## Crystals that contain lead: density, formation energy and mean nearest-neighbour distance

Listed below are the density, formation energy and mean nearest-neighbour distance of 13 crystals that contain lead. All values were obtained from calculations with MACE-MPA-0 in MACE.

```
crystal     structure  density (g/cm³)  formation energy (eV/atom)  mean nearest-neighbour distance (Å)
HfPbO3           P4mm             9.88                       -2.73                                2.159
TaAlPb2O6       Fm-3m             9.51                       -2.36                                2.135
ZrNbPb2O6        P4mm             7.86                       -2.34                                2.126
ScPb2BiO6       Fm-3m             8.66                       -1.72                                2.260
NaLaPb2O6        Amm2             7.18                       -1.70                                2.205
Ca2RuPbO6      P4/mmm             5.82                       -1.66                                2.165
MgCdPb2O4          Pm             6.46                       -1.52                                2.110
PbO2           rutile             8.91                       -1.00                                2.203
HgPbO3           R-3c            10.18                       -0.74                                2.220
Pb5TeSe2S2       R-3m             7.67                       -0.52                                3.088
CuPbSO           Pmmm             7.12                       -0.38                                2.326
HgPb2Se3         Immm             8.38                       -0.38                                2.970
GePb3Te2S2     P4/mmm             7.03                       -0.31                                3.042
```

The highest formation energy in the table is found for GePb3Te2S2 (-0.31 eV/atom), the lowest for HfPbO3 (-2.73 eV/atom). Crystals with a higher formation energy mostly have a larger mean nearest-neighbour distance as well. This does not hold for MgCdPb2O4 and HfPbO3. The formation energy of MgCdPb2O4 is higher (-1.52 eV/atom against -2.73 eV/atom), but its mean nearest-neighbour distance is smaller (2.110 Å against 2.159 Å). Taken together, the 3 crystals that contain sulfur give a mean formation energy of -0.40 eV/atom, the remaining ones a mean of -1.61 eV/atom. Calculations of this kind do not show whether all of these crystals can be made, and some of them exist only on paper.